Films with (11-20) faces that contain germanium, calculated surface energy relative to the bulk and H2, electron affinity, band gap and ionisation energy

The table lists surface energy relative to the bulk and H2, electron affinity, band gap and ionisation energy for 9 films with (11-20) faces that contain germanium, calculated with PBEsol in VASP.

```
crystal          crystal structure              film  surface energy against bulk and H2 (J/m²)  electron affinity (eV)  band gap (eV)  ionisation energy (eV)
GeSn(11-20)               wurtzite   4.3 Å, H-capped                                        0.4                     3.0           2.36                     5.3
Ge(11-20)                 P6_3/mmc  12.0 Å, H-capped                                        0.3                     3.5           0.80                     4.3
SiGe3(11-20)                  P3m1   9.9 Å, H-capped                                        0.3                     3.4           1.07                     4.5
SiGe4Sn(11-20)                P3m1   4.1 Å, H-capped                                        0.3                     3.2           1.77                     4.9
SiGeSn(11-20)                 P3m1   4.2 Å, H-capped                                        0.3                     3.1           1.81                     4.9
SiGe2Sn(11-20)                 R3m   6.2 Å, H-capped                                        0.2                     3.4           1.24                     4.7
SiGe(11-20)                   R-3m   3.9 Å, H-capped                                        0.2                     2.9           2.05                     5.0
Si2Ge3Sn(11-20)               P3m1   8.1 Å, H-capped                                        0.2                     3.4           1.09                     4.5
Si3Ge2Sn(11-20)               P3m1   8.1 Å, H-capped                                        0.2                     3.4           1.11                     4.5
```

Crystals with a larger band gap mostly have a higher ionisation energy as well. Ionisation energy ranges from 4.3 eV for Ge(11-20) to 5.3 eV for GeSn(11-20).